Distance to the site's neighbours and change in volume per atom in point defects in crystals that contain nitrogen

Calculations with PBE, performed in VASP 6.6.1, provide the distance to the site's neighbours and change in volume per atom of 11 point defects in crystals that contain nitrogen, which are shown in the table.

| crystal | crystal structure | defect | mean distance to neighbours (Å) | change in volume (%) |
|---|---|---|---|---|
| Sr3SbN | Pm-3m | Bi-doped, cell of 35 atoms | 3.70 | 0.341 |
| WN2 | Fd-3m | Ge-doped, cell of 24 atoms | 2.38 | 5.217 |
| Zr4HfN5 | I4/m | O-doped, cell of 40 atoms | 2.37 | 0.137 |
| ScHfCN | R3m | 14.3% O | 2.35 | 0.037 |
| ScN | R-3m | 12.5% O, +2% biaxial strain in the (111) plane | 2.31 | -0.330 |
| Hf3CN2 | P-3m1 | 16.7% Zr, +0.8% biaxial strain in the (0001) plane | 2.31 | 0.279 |
| Sc4InN5 | R-3m | 25% Zr | 2.27 | 1.259 |
| Sc5In2N7 | R-3m | 6.67% Ti | 2.18 | -0.873 |
| Si3Ge3N8 | P-6 | Ce-doped, cell of 28 atoms | 2.14 | 6.645 |
| Si2GeN4 | Pm | 12.5% C | 1.83 | 2.695 |
| AlGa5N6 | Cm | Si-doped, cell of 36 atoms | 1.79 | -0.015 |

In this set, Ce-doped Si3Ge3N8 stands at the top in change in volume per atom, with 6.645 %, and Sc5In2N7 with 6.67% Ti at the bottom, with -0.873 %. In this table, the distance to the site's neighbours and the change in volume per atom show no clear relation to each other. The crystals Sc5In2N7 with 6.67% Ti and Ce-doped Si3Ge3N8 have nearly the same distance to the site's neighbours (2.18 Å and 2.14 Å), but clearly different values of change in volume per atom (-0.873 % and 6.645 %). Of the crystals listed, 4 contain scandium. Their mean change in volume per atom is 0.023 %, while the mean for all others is 2.186 %.